Computed mean nearest-neighbour distance, density of states near the Fermi level, surface energy and work function of selected films that contain titanium

This entry collects calculated values of the mean nearest-neighbour distance, density of states near the Fermi level, surface energy and work function for 9 films that contain titanium. All calculations were carried out in SIESTA 5.4.2 at the LDA level.

```
crystal,crystal structure,film,mean nearest-neighbour distance (Å),DOS within 0.2 eV of the Fermi level (states/eV per atom),surface energy (J/m²),work function (eV)
Ti2C(110),Fd-3m,6.4 Å,2.053,0.8,2.41,3.7
TiS(11-20),WC type,8.1 Å,2.395,0.9,2.23,3.6
TiAl2(010),Cmmm,18.1 Å,2.685,0.4,1.92,4.2
TiO(10-10),P-62m,11.4 Å,1.991,0.6,2.59,3.2
TiMo(100),Cmmm,7.9 Å,2.548,1.2,2.97,3.3
TiNiGe2(100),Pmn2_1,7.7 Å,2.435,0.6,1.50,4.4
Ti2NbN3(001),I4/mmm,6.4 Å,2.070,0.3,1.94,3.3
TiGaSb(100),Fdd2,5.3 Å,2.588,0.8,0.98,4.5
ZrTiSi2(100),Pmn2_1,9.2 Å,2.484,0.5,2.26,3.7
```

With 2.97 J/m², TiMo(100) shows the highest surface energy of the set, while TiGaSb(100), with 0.98 J/m², shows the lowest. Taken as a whole, the data suggest that a larger work function is usually accompanied by a lower surface energy. Ti2C(110) and Ti2NbN3(001) illustrate that the relation is not strict: Ti2C(110) has the larger work function of the two (3.7 eV against 3.3 eV), yet the higher surface energy (2.41 J/m² against 1.94 J/m²).